### Gap between filled and empty levels, defect formation energy and outward shift of the neighbours of point defects in crystals that contain tungsten

The gap between filled and empty levels, defect formation energy and outward shift of the neighbours below were calculated for 10 point defects in crystals that contain tungsten with r2SCAN, using VASP.

```
crystal   crystal structure                                              defect  gap between filled and empty levels (eV)  defect formation energy (eV)  mean outward shift of neighbours (Å)
CaWO4                I4_1/a                         O vacancy, cell of 23 atoms                                     1.648                          5.73                                  0.03
WSeS                      –                  S vacancy, sheet, cell of 35 atoms                                     1.314                          3.32                                 −0.03
WMoO6                  P4mm                  W-on-Mo antisite, cell of 32 atoms                                     0.572                         −0.84                                  0.01
MnWO4                  P2/c  O vacancy (next to 1 Mn and 2 W), cell of 23 atoms                                     0.918                          5.41                                  0.01
W2MoSi6                C222                  W-on-Mo antisite, cell of 36 atoms                                     0.000                          0.63                                  0.00
SrWO4                I4_1/a                         O vacancy, cell of 23 atoms                                     2.051                          5.68                                  0.07
WMo2Si6                C222                        Mo vacancy, cell of 35 atoms                                     0.000                          3.09                                 −0.07
Ba2ZnWO6              Fm-3m                  W-on-Zn antisite, cell of 40 atoms                                     0.000                          1.55                                 −0.06
Ba2SrWO6                R-3                        Ba vacancy, cell of 29 atoms                                     0.167                          9.09                                  0.18
WMoPb2O8                I-4          Pb vacancy (site 2 of 2), cell of 23 atoms                                     0.934                          5.75                                  0.26
```

Of all entries, the Pb vacancy in WMoPb2O8 has the largest outward shift of the neighbours (0.26 Å) and the Mo vacancy in WMo2Si6 the smallest outward shift of the neighbours (−0.07 Å). Crystals with a larger outward shift of the neighbours mostly have a higher defect formation energy as well. The W-on-Mo antisite in WMoO6 goes against this: its outward shift of the neighbours is larger than that of the Mo vacancy in WMo2Si6 (0.01 Å against −0.07 Å), yet its defect formation energy is lower (−0.84 eV against 3.09 eV).